The following table reports calculated values of the density, formation energy and band gap for 12 crystals of space group Pmn2_1 that contain oxygen, obtained at the PBEsol level in VASP 6.6.1.

```
crystal    density (g/cm³)  formation energy (eV/atom)  band gap (eV)
MoSnO4                 6.5                      -1.793            0.0
TaIrO4                10.8                      -1.843            0.0
ZrSiO4                 4.9                      -2.986            2.5
YTi2CuO6               5.3                      -2.846            0.7
HfNbO4                 4.7                      -2.902            0.0
ZrHfO4                 7.4                      -3.562            3.7
Cu2HgSiO4              7.4                      -1.241            0.0
NbSO                   5.1                      -1.695            0.0
CaBi2O6                7.0                      -1.340            0.5
MgHf2CdO6              8.4                      -2.922            3.2
HfSiO4                 7.4                      -3.075            2.9
TaVO5                  5.7                      -2.601            1.6
```

The data suggest that the band gap is generally smaller in crystals whose formation energy is higher. One pair that goes against it is CaBi2O6 and TaIrO4. Although CaBi2O6 has the higher formation energy, -1.340 eV/atom compared with -1.843 eV/atom, its band gap of 0.5 eV is larger than the 0.0 eV of TaIrO4.